### Crystals that contain thallium: calculated Debye temperature and Poisson's ratio

Using PBEsol in SIESTA, we computed the Debye temperature and Poisson's ratio of 12 crystals that contain thallium. The table summarizes what came out.

| crystal | structure | elastic Debye temperature (K) | Poisson's ratio |
|---|---|---|---|
| Sc3TlC | Pm-3m | 461.62 | 0.1692 |
| AlTlAsP | R3m | 270.33 | 0.2832 |
| LaTl3 | Cu3Au type | 154.35 | 0.3072 |
| TlBr | CsCl type | 137.36 | 0.3086 |
| NaTlGeF6 | F-43m | 233.89 | 0.3155 |
| YTl3 | Cu3Au type | 149.96 | 0.3441 |
| GaTlCu2S4 | I-42m | 266.49 | 0.3450 |
| CsTlI3 | cubic perovskite | 108.76 | 0.3476 |
| NaTl3 | Cu3Au type | 107.01 | 0.3649 |
| Tl2SnF6 | Fm-3m | 134.59 | 0.3781 |
| TlPb | R-3m | 87.17 | 0.4089 |
| TlAgGeF6 | F-43m | 144.19 | 0.4269 |

In most rows, a higher Debye temperature is paired with a lower Poisson's ratio. Treat this as a tendency, not a rule. GaTlCu2S4 and TlBr go against this tendency. The Debye temperature of GaTlCu2S4 (266.49 K) is higher than that of TlBr (137.36 K), yet its Poisson's ratio (0.3450) is higher than the Poisson's ratio of TlBr (0.3086). A second exception is TlAgGeF6, which has a higher Debye temperature than CsTlI3 (144.19 K against 108.76 K), yet its Poisson's ratio is higher than that of CsTlI3 (0.4269 against 0.3476). The highest Debye temperature in the table belongs to Sc3TlC, and the lowest Debye temperature belongs to TlPb.